Computed mean nearest-neighbour distance and minimum optical phonon frequency of selected crystals that contain calcium

For each of 13 crystals that contain calcium, the table lists the mean nearest-neighbour distance and minimum optical phonon frequency. These are computed values, obtained with MACE-MPA-0 as implemented in MACE.

```
crystal      structure  mean nearest-neighbour distance (Å)  min. optical phonon at Γ (cm⁻¹)
Ca2PbP2          P-4m2                                 2.97                            78.09
CaZrP2            R-3m                                 2.73                           135.08
Ca3Zr3In2C2      P-4m2                                 2.53                          −183.98
CaZr8Pb7O24      Pm-3m                                 2.27                          −188.22
Ca2ZrSnO6       P4/mmm                                 2.21                          −154.98
BaCa2Sn3O9      P4/mmm                                 2.21                          −135.10
CaLa2ZrO6       P2_1/c                                 2.19                            61.32
CaLiNbPbO6       F-43m                                 2.19                          −245.96
CaFePbBiO6       F-43m                                 2.19                          −212.83
BaCaRu2O6         Imm2                                 2.11                           −81.91
Ca2TiTaO6       P4/mmm                                 2.11                           −84.28
BaCaLuAsO6       F-43m                                 2.10                          −125.62
Ca2SiO4         I4/mmm                                 1.96                           181.15
```

The highest minimum optical phonon frequency in the table belongs to Ca2SiO4, at 181.15 cm⁻¹. The lowest belongs to CaLiNbPbO6, at −245.96 cm⁻¹. We see no clear connection between the mean nearest-neighbour distance and the minimum optical phonon frequency of these crystals. The mean nearest-neighbour distance hardly differs between Ca2ZrSnO6 (2.21 Å) and CaLa2ZrO6 (2.19 Å), while the minimum optical phonon frequency does: −154.98 cm⁻¹ for Ca2ZrSnO6, 61.32 cm⁻¹ for CaLa2ZrO6.

If the table shows a negative phonon frequency, that frequency is in fact imaginary. The structure is then not stable in this form.